Below we give the band gaps for 12 crystals that contain gallium, as calculated with G0W0@PBE in VASP. All calculations use structures that we first relax with r2SCAN+D3(BJ). The mean atomic mass column reflects the composition only and is not a result of the calculations.

| crystal | structure | mean atomic mass (u) | band gap (eV) |
|---|---|---|---|
| GaIn3Te4 | P3m1 | 115.6 | 0.8 |
| Ga3InTe4 | P3m1 | 104.3 | 1.0 |
| GaTe | R3m | 98.7 | 1.0 |
| GaInSe2 | P-6m2 | 85.6 | 1.4 |
| GaIn3Se3S | P3m1 | 85.4 | 1.3 |
| Ga2In2Se3S | P3m1 | 79.8 | 1.4 |
| GaSe | P6_3/mmc | 74.3 | 1.9 |
| GaSe | C2/m | 74.3 | 1.6 |
| Ga4Se3S | P3m1 | 68.5 | 2.1 |
| Ga2SeS | P-3m1 | 62.6 | 2.2 |
| GaS | P-6m2 | 50.9 | 2.5 |
| GaS | P6_3/mmc | 50.9 | 2.4 |

- The band gap and the mean atomic mass run in opposite directions: where the band gap is larger, the mean atomic mass is usually lower.
- The trend does not hold for GaInSe2 and GaIn3Se3S. Although the band gap of GaInSe2 is larger (1.4 eV against 1.3 eV), its mean atomic mass is higher (85.6 u against 85.4 u).
- The largest band gap belongs to GaS (P-6m2) (2.5 eV) and the smallest band gap to GaIn3Te4 (0.8 eV).
- The 3 crystals that contain tellurium have a mean band gap of 0.9 eV, and the remaining ones a mean band gap of 1.9 eV.